Point defects in crystals that contain tantalum: density of states near the Fermi level, defect formation energy and maximum shift of a host atom

The following table contains calculated density of states near the Fermi level, defect formation energy and maximum shift of a host atom for 18 point defects in crystals that contain tantalum. The calculations used PBE as implemented in VASP.

| crystal | crystal structure | defect | DOS within 0.4 eV of the Fermi level (states/eV per atom) | defect formation energy (eV) | max. shift of a host atom (Å) |
|---|---|---|---|---|---|
| Ta5Si3 | P6_3/mcm | Si vacancy, cell of 31 atoms | 0.637 | 2.1 | 0.3 |
| TaWMo2P4 | Cm | P vacancy (next to 3 Mo and 3 W), cell of 23 atoms | 0.550 | 3.1 | 0.1 |
| ScTaInC | P-6m2 | In vacancy (next to 6 In and 6 Ta), cell of 31 atoms | 0.497 | 2.8 | 0.1 |
| TaNbN | Cm | N vacancy (site 2 of 2), cell of 26 atoms | 0.474 | 3.5 | 0.0 |
| TiTaAl4 | Amm2 | Al vacancy (site 4 of 4), cell of 35 atoms | 0.463 | 2.0 | 0.1 |
| Ti4TaNbRu6 | I4mm | Ta-on-Ru antisite (next to 2 Nb and 6 Ti), cell of 24 atoms | 0.460 | 0.8 | 0.0 |
| TaMoN | P4/nmm | Mo vacancy, cell of 23 atoms | 0.404 | 3.0 | 0.1 |
| TiTaSiC3 | Imm2 | Ta-on-Ti antisite, cell of 30 atoms | 0.382 | 0.6 | 0.0 |
| TaNb2C3 | Immm | Ta-on-Nb antisite, cell of 30 atoms | 0.351 | −0.1 | 0.0 |
| Zr2TaNbN4 | P-6m2 | C interstitial, cell of 33 atoms | 0.346 | 4.8 | 0.7 |
| TaNbC2 | R-3m | O interstitial, cell of 33 atoms | 0.320 | 2.0 | 0.4 |
| TaNbWP3 | P3m1 | P-on-W antisite, cell of 24 atoms | 0.320 | 3.1 | 0.1 |
| Ta3Si4Ge2 | C2 | Si vacancy (next to 5 Si and 5 Ta), cell of 26 atoms | 0.315 | 2.1 | 0.1 |
| TaC | I4/mmm | Ta vacancy, −1.6% biaxial strain in the (001) plane, cell of 31 atoms | 0.308 | 2.5 | 0.1 |
| HfTa2NbC4 | Cmmm | Ta-on-Nb antisite, cell of 32 atoms | 0.304 | −0.1 | 0.0 |
| ZrTaNb2Si8 | C222 | Nb vacancy, cell of 35 atoms | 0.303 | 3.7 | 0.2 |
| TiTaCN | R3m | Ti vacancy, cell of 27 atoms | 0.274 | 3.8 | 0.1 |
| ZrTa2C3 | Pmmm | C vacancy (site 4 of 4), cell of 23 atoms | 0.268 | 0.3 | 0.2 |

In this table the density of states near the Fermi level and the maximum shift of a host atom show no clear relation. Defect energies are stated for neutral defects, with the pure elements as the reservoir for atoms added or removed.